# Results for electronic permittivity, shear modulus and volume per atom of crystals of three elements

Calculated values of the electronic permittivity, shear modulus and volume per atom are reported here for 11 crystals of three elements. All calculations were carried out in VASP at the PBEsol level.

| crystal | electronic relative permittivity | shear modulus (GPa) | volume per atom (Å³) |
|---|---|---|---|
| Au3PS3 (R3c) | 10.51 | 8.0 | 20.345 |
| Cs4I3Cl (Im-3m) | 3.34 | 8.2 | 43.511 |
| Rb4IF3 (Pm-3m) | 2.25 | 8.9 | 32.481 |
| Na4H3Cl (Pm-3m) | 3.02 | 17.4 | 17.188 |
| YGaN2 (R3m) | 7.53 | 23.1 | 14.588 |
| CaHfN2 (P4/nmm) | 6.77 | 27.9 | 15.435 |
| Ca4SeO3 (Pm-3m) | 4.62 | 57.7 | 17.136 |
| Si2SnN4 (P2_1/m) | 4.91 | 66.4 | 12.330 |
| SnSiO4 (Pnc2) | 4.17 | 89.9 | 9.803 |
| ScSbO4 (Cmmm) | 4.56 | 92.6 | 11.904 |
| ZrCO4 (I4_1/amd) | 4.56 | 112.4 | 9.339 |

Crystals with a larger volume per atom tend to have a lower shear modulus. Against the trend, a larger volume per atom is found for Ca4SeO3 than for YGaN2 (17.136 Å³ and 14.588 Å³), whereas the shear modulus of Ca4SeO3 is higher: 57.7 GPa, compared with 23.1 GPa. Of all entries, ZrCO4 has the highest shear modulus, at 112.4 GPa, while Au3PS3 has the lowest, at 8.0 GPa.